Mean nearest-neighbour distance and net spin moment per atom across films with (110) faces

Below are mean nearest-neighbour distance and net spin moment per atom of 9 films with (110) faces. None of the values is measured. They were computed in VASP with PBE.

| crystal | crystal structure | film | mean nearest-neighbour distance (Å) | net moment per atom (μB) |
|---|---|---|---|---|
| Fe2Ni(110) | I4/mmm | 7.0 Å | 2.4567 | 2.02 |
| CoNi3B2(110) | Fmm2 | 7.3 Å | 2.0310 | 0.17 |
| Al2CoPtRu2(110) | P4mm | 8.2 Å | 2.4798 | 0.39 |
| Fe2NiNO(110) | I4mm | 7.9 Å | 1.9400 | 1.47 |
| FeSbO4(110) | I4_1md | 7.1 Å | 1.9154 | 0.39 |
| Co3Ir(110) | Cmc2_1 | 8.7 Å | 2.4667 | 1.53 |
| Ni2Pd7(110) | – | 12 Å, Ni at the surface | 2.5950 | 0.48 |
| MnGa(110) | P4/mmm | 7.7 Å | 2.6281 | 1.37 |
| MnZnNi2(110) | – | 8 Å, Mn at the surface | 2.4935 | 1.15 |

The largest net spin moment per atom belongs to Fe2Ni(110), at 2.02 μB. The smallest belongs to CoNi3B2(110), at 0.17 μB. There is no clear pattern between the mean nearest-neighbour distance and the net spin moment per atom in this data.